# Films that contain germanium: calculated electron affinity and minimum direct gap

The electron affinity and minimum direct gap of 14 films that contain germanium were obtained from HSEsol calculations performed with VASP and are collected in the table. All structures had been relaxed previously, using PBEsol.

| crystal | crystal structure | film | electron affinity (eV) | minimum direct gap (eV) |
|---|---|---|---|---|
| GeTe(11-20) | R3m | 22.9 Å | 4.21 | 0.69 |
| Ge2SnSe3(010) | Cm | 8.0 Å | 3.91 | 1.34 |
| Ge5Te2Se2S(010) | Cm | 4.0 Å | 3.54 | 1.94 |
| TiGe2O6(001) | C2 | 17.3 Å | 4.23 | 5.51 |
| Si5Ge(100) | Imm2 | 7.8 Å, H-capped | 3.32 | 1.84 |
| Ca2ZrGeB2P2(100) | – | 8 Å, Zr at the surface | 3.05 | 0.48 |
| Si2Ge3Sn(010) | Imm2 | 6.1 Å, H-capped | 3.12 | 1.68 |
| Ge3TeSeS(010) | Cm | 9.9 Å | 4.13 | 1.08 |
| SiGeO4(100) | P-42_1m | 6.5 Å | 5.01 | 4.90 |
| TiGeO4(100) | Pmn2_1 | 7.3 Å | 3.98 | 3.33 |
| Ge2SeS(010) | Cm | 5.8 Å | 4.09 | 1.15 |
| Ge4Br(111) | – | 13 Å, H-capped, Br at the surface | 5.06 | 0.85 |
| HfGeO4(001) | P2/c | 9.9 Å | 2.66 | 4.29 |
| SiGeN2O(010) | Cm | 7.5 Å | 4.38 | 3.13 |

The electron affinity ranges from 2.66 eV for HfGeO4(001) to 5.06 eV for Ge4Br(111). No systematic dependence of the electron affinity on the minimum direct gap can be discerned from these data.